# Crystals that contain aluminium: Debye temperature, bulk modulus and elastic constant C13

Here we consider 13 crystals that contain aluminium and report their Debye temperature, bulk modulus and elastic constant C13, which were calculated at the SevenNet-0 level with SevenNet 0.13.0.

| crystal | elastic Debye temperature (K) | bulk modulus (GPa) | C13 (GPa) |
|---|---|---|---|
| NbAl4C4 (P-3m1) | 687.4 | 177 | 89.8 |
| LuScAl2O6 (P4/mmm) | 634.1 | 220 | 126.6 |
| TaAl4C4 (P-3m1) | 593.8 | 179 | 91.6 |
| HfAlC2 (R-3m) | 533.4 | 218 | 123.9 |
| LuScAlInO6 (R3) | 465.1 | 131 | 64.2 |
| Li5Al4 (P-3m1) | 413.6 | 39 | 14.1 |
| ZnCrAlFe (P4mm) | 340.8 | 114 | 109.7 |
| Al2NiRh (P4/mmm) | 320.9 | 178 | 162.1 |
| AlB4Sb4N (R3m) | 311.5 | 86 | 49.9 |
| Al3NiPt (P3m1) | 308.7 | 137 | 97.8 |
| Al2SbAs (P-4m2) | 264.2 | 56 | 46.3 |
| AlGa3Cd4As4S4 (R3m) | 216.3 | 52 | 37.8 |
| Zr3AlIn2 (P4/mmm) | 206.4 | 96 | 95.1 |

Among these crystals, NbAl4C4 has the highest Debye temperature, at 687.4 K, while Zr3AlIn2 has the lowest, at 206.4 K. A higher Debye temperature generally goes along with a higher bulk modulus in this set. Among the departures from this tendency is Li5Al4. Its Debye temperature of 413.6 K exceeds the 308.7 K of Al3NiPt, whereas its bulk modulus (39 GPa) is lower than the 137 GPa found for Al3NiPt.

A calculation of this type cannot tell us whether each crystal is possible to make. Some of those listed have only been described on paper.